Calculations with HSE06 in VASP gave the Fermi velocity, formation energy and lattice parameter a listed here. The table holds 7 crystals with the antifluorite structure. Mean atomic mass comes from the formula alone. No calculation is needed.

```
crystal  mean Fermi velocity (×10⁵ m/s)  formation energy (eV/atom)  mean atomic mass (u)   a (Å)
Pt2Si                               6.5                      −0.849                139.41  5.6833
Al2Pt                              12.1                      −1.014                 83.01  5.9030
Al2Ir                              10.1                      −0.812                 82.06  5.8499
Pd2Si                               7.2                      −0.741                 80.31  5.6759
Al2Ru                               9.7                      −0.421                 51.68  5.8022
Ni2Si                               6.7                      −0.385                 48.49  5.2461
Al2Co                               7.8                      −0.098                 37.63  5.5873
```

Lattice parameter a and Fermi velocity tend to go together. Where the lattice parameter a is larger, the Fermi velocity is usually higher too. Pt2Si and Al2Co are one exception. The lattice parameter a of Pt2Si is larger (5.6833 Å against 5.5873 Å). But its Fermi velocity is lower (6.5 ×10⁵ m/s against 7.8 ×10⁵ m/s). The Fermi velocity ranges from 6.5 ×10⁵ m/s for Pt2Si to 12.1 ×10⁵ m/s for Al2Pt. 3 crystals here contain silicon. Their mean Fermi velocity is 6.8 ×10⁵ m/s. For the others, it is 9.9 ×10⁵ m/s. Now a series with one element going down a group: Ni2Si 6.7 ×10⁵ m/s, Pd2Si 7.2 ×10⁵ m/s, Pt2Si 6.5 ×10⁵ m/s. The Fermi velocity does not change in one direction.